What this table holds is the electron affinity, ionisation energy and band gap of 16 films that contain aluminium. None of it is measured: every value comes from HSE06@PBE calculations run in GPAW 26.7.0. The starting point is a set of structures relaxed with PBE, a different method from the one behind these results.

```
crystal          crystal structure    film  electron affinity (eV)  ionisation energy (eV)  band gap (eV)
Al2TeC(11-20)                  R3m   7.3 Å                    3.57                   5.146          1.577
GaAlSb2(010)                    Cm   4.4 Å                    3.59                   5.297          1.704
Al2CO(11-20)                 P-6m2   5.2 Å                    2.77                   5.396          2.628
Al3SbAs2(11-20)               P3m1   8.3 Å                    3.91                   5.448          1.534
AlInAsP(11-20)                 R3m  10.3 Å                    4.01                   5.522          1.514
AlGa2As2P(010)                Imm2   8.0 Å                    3.76                   5.561          1.797
Al6As5P(010)                    Cm  12.1 Å                    4.06                   5.779          1.721
RbAlO2(010)                 Pna2_1  11.9 Å                    1.46                   5.842          4.383
AlN(10-10)                P6_3/mmc   5.7 Å                    2.94                   5.842          2.898
AlGa5P6(010)                    Cm   5.8 Å                    4.80                   5.956          1.153
Al4GaAs2P3(100)               Imm2   7.9 Å                    3.92                   5.961          2.038
AlIn5N6(10-10)                P31m  10.5 Å                    4.69                   6.034          1.340
AlGaSe3(010)                    Cc  13.7 Å                    4.27                   6.580          2.307
AlGaS3(100)                   C2/m   7.6 Å                    4.40                   6.719          2.322
AlGa2N3(010)                  Imm2  19.1 Å                    3.49                   6.781          3.293
TaAlO4(110)                   C2/m   7.2 Å                    2.56                   8.462          5.901
```

Of all the crystals here, the band gap is largest for TaAlO4(110) (5.901 eV) and smallest for AlGa5P6(010) (1.153 eV). If you sort by band gap, the electron affinities tend to drop as you go, so a larger band gap mostly goes with a smaller electron affinity. An exception is AlGaS3(100): its band gap is larger than that of Al2TeC(11-20) (2.322 eV against 1.577 eV), yet its electron affinity is larger (4.40 eV against 3.57 eV). We see the same kind of exception again with AlGaSe3(010) and GaAlSb2(010). Here AlGaSe3(010) has the larger band gap, 2.307 eV against 1.704 eV for GaAlSb2(010), so you might expect its electron affinity to follow, but the electron affinity of AlGaSe3(010) is larger, at 4.27 eV compared with 3.59 eV. If you split the table, the 3 crystals that contain oxygen come to a mean band gap of 4.304 eV, and the rest to 1.938 eV.